Below are the Poisson's ratio and volume per atom of 9 crystals that contain tellurium. All values were calculated with PET-OMAD-S+D3(BJ) using UPET 0.3.1.

| crystal | structure | Poisson's ratio | volume per atom (Å³) |
|---|---|---|---|
| W2MoTeS5 | Cm | 0.2287 | 17.64 |
| W2TeSe3 | P-3m1 | 0.2302 | 19.81 |
| W2Mo2Te5SeS2 | Pm | 0.2415 | 20.89 |
| MoTeSe | Pm | 0.2582 | 21.00 |
| As2Te2S | R3m | 0.3360 | 23.02 |
| CuSbTe2 | Pnma | 0.3569 | 26.56 |
| BiSbTe2S | R3m | 0.2917 | 27.85 |
| Mg2Cd2Te3Se | Fmm2 | 0.3836 | 30.80 |
| Cd4Te3Se | Pmm2 | 0.3767 | 31.44 |

Poisson's ratio and volume per atom tend to rise together here: a larger volume per atom mostly comes with a higher Poisson's ratio. Not every pair follows this. For BiSbTe2S, the volume per atom is larger than for As2Te2S (27.85 Å³ against 23.02 Å³), but the Poisson's ratio is lower (0.2917 against 0.3360). Poisson's ratio averages 0.2335 among the 3 crystals that contain tungsten and 0.3338 among the others. Of all entries, Mg2Cd2Te3Se has the highest Poisson's ratio, at 0.3836, and W2MoTeS5 the lowest, at 0.2287.